For 9 crystals that contain barium, the table gives mean nearest-neighbour distance and density as calculated with PET-MAD-S 1.6+D3(BJ) in UPET. The mean atomic mass is not a result of the calculations but follows directly from the formula.

```
crystal            structure  mean nearest-neighbour distance (Å)  density (g/cm³)  mean atomic mass (u)
Rb2BaZnF6             P4/mmm                                 2.34             4.06                  48.8
BaTiO3      cubic perovskite                                 2.16             6.14                  46.6
Ba2HfTiO6             P4/mmm                                 2.17             7.31                  59.7
BaS                 P6_3/mmc                                 3.09             3.59                  84.7
Ba3Cd2As4               C2/m                                 2.88             5.90                 104.1
BaSrTi2O6             P4/mmm                                 2.13             5.66                  41.7
Ba2SrSn3O9            P4/mmm                                 2.21             6.95                  57.5
BaMg2As2               P-3m1                                 2.82             4.20                  67.2
BaCl2                   Pnma                                 3.11             3.96                  69.4
```

On the whole, the crystals with a larger mean nearest-neighbour distance are also those with a higher mean atomic mass, with some exceptions. Compare Rb2BaZnF6 with Ba2HfTiO6: Rb2BaZnF6 has the larger mean nearest-neighbour distance, 2.34 Å against 2.17 Å, and still its mean atomic mass (48.8 u) is lower than that of Ba2HfTiO6 (59.7 u). In BaCl2 versus Ba3Cd2As4 the tendency breaks down too. Although BaCl2 has the larger mean nearest-neighbour distance, at 3.11 Å against 2.88 Å, the mean atomic mass of BaCl2 (69.4 u) is lower than that of Ba3Cd2As4 (104.1 u).